## Crystals that contain copper: maximum zone-centre phonon frequencies without LO shift

Below are 12 crystals that contain copper with their maximum zone-centre phonon frequencies without LO shift. We computed them with PBEsol, using VASP. Mean atomic masses come from the formulas, not from the calculations.

| crystal | structure | mean atomic mass (u) | max. phonon at Γ, no LO shift (cm⁻¹) |
|---|---|---|---|
| NaCu3O2 | R-3m | 40.94 | 663.0 |
| AlCu | P2_13 | 45.26 | 339.1 |
| Al4CuRu | R-3m | 45.42 | 315.8 |
| Ga2InCuO4 | P-6m2 | 47.73 | 713.7 |
| MgZnCu2 | Heusler | 54.19 | 295.9 |
| NaCuSe | P4/nmm | 55.17 | 188.3 |
| Al4CuIr | I422 | 60.62 | 347.7 |
| Cu2As | P4/nmm | 67.34 | 234.9 |
| K3Cu3Sb2 | R-3m | 68.93 | 252.3 |
| Cu2TeSe | P-6m2 | 83.42 | 190.0 |
| AlCuAgPt | Pmmm | 98.37 | 255.8 |
| In2CuAu | P-3m1 | 122.54 | 206.7 |

Across the table, the maximum zone-centre phonon frequency without LO shift ranges from 188.3 cm⁻¹ for NaCuSe to 713.7 cm⁻¹ for Ga2InCuO4. In most cases, the crystal with the higher maximum zone-centre phonon frequency without LO shift has the lower mean atomic mass. AlCuAgPt is an exception. Its maximum zone-centre phonon frequency without LO shift is higher than that of NaCuSe (255.8 cm⁻¹ against 188.3 cm⁻¹), but its mean atomic mass is higher (98.37 u against 55.17 u).